For each of 20 sulfur interstitials in crystals that contain sulfur, the table shows the defect formation energy and maximum shift of a host atom. These are calculated values (PET-OMAD-S, UPET).

\begin{tabular}{lrrrr}
\hline
crystal & crystal structure & defect & defect formation energy (eV) & max. shift of a host atom (Å) \\
\hline
ZrSnSe2S2 & Cm & S interstitial, cell of 25 atoms & 0.22 & 1.65 \\
Mg6Te4SeS & C2/m & S interstitial, cell of 37 atoms & 0.48 & 0.99 \\
K2HfSb2S6 & P-3 & S interstitial, cell of 34 atoms & 0.77 & 0.43 \\
YPbPS & P4/mmm & S interstitial, cell of 33 atoms & 0.98 & 0.43 \\
Zn3Cd3Te4S2 & P3m1 & S interstitial, cell of 37 atoms & 1.00 & 1.05 \\
Mg6SeS5 & P3m1 & S interstitial, cell of 37 atoms & 1.10 & 1.50 \\
Pb2SeS & R-3m & S interstitial, cell of 29 atoms & 1.15 & 1.00 \\
Pb7SeS6 & C2/m & S interstitial, cell of 29 atoms & 1.20 & 0.99 \\
MgZnCd2TeS3 & Pm & S interstitial, cell of 33 atoms & 1.23 & 0.99 \\
Mg2SnPb3S6 & P3m1 & S interstitial, cell of 37 atoms & 1.25 & 0.82 \\
MgCdS2 & P3m1 & S interstitial, cell of 37 atoms & 1.26 & 1.06 \\
Cd2SeS & R3m & S interstitial, cell of 29 atoms & 1.28 & 1.16 \\
PbS2 & I4/mcm & S interstitial, cell of 25 atoms & 1.30 & 0.89 \\
Ga2HgS4 & I-4 & S interstitial, cell of 36 atoms & 1.56 & 0.74 \\
CuRh2S4 & spinel & S interstitial, cell of 29 atoms & 1.83 & 0.91 \\
Zn3CdSeS3 & Cm & S interstitial, cell of 33 atoms & 1.91 & 0.91 \\
Pt3Se4S2 & C2/m & S interstitial, cell of 28 atoms & 2.35 & 0.73 \\
CuS2 & Pa-3 & S interstitial, cell of 25 atoms & 2.78 & 0.99 \\
ZnS & R3m & S interstitial, cell of 31 atoms & 3.92 & 1.28 \\
Zr2CS & P6\_3/mmc & S interstitial, cell of 33 atoms & 4.65 & 1.42 \\
\hline
\end{tabular}

Knowing the maximum shift of a host atom of a crystal in this table says little about its defect formation energy.

All defects here are neutral, and their energies assume atoms are exchanged with the pure elements.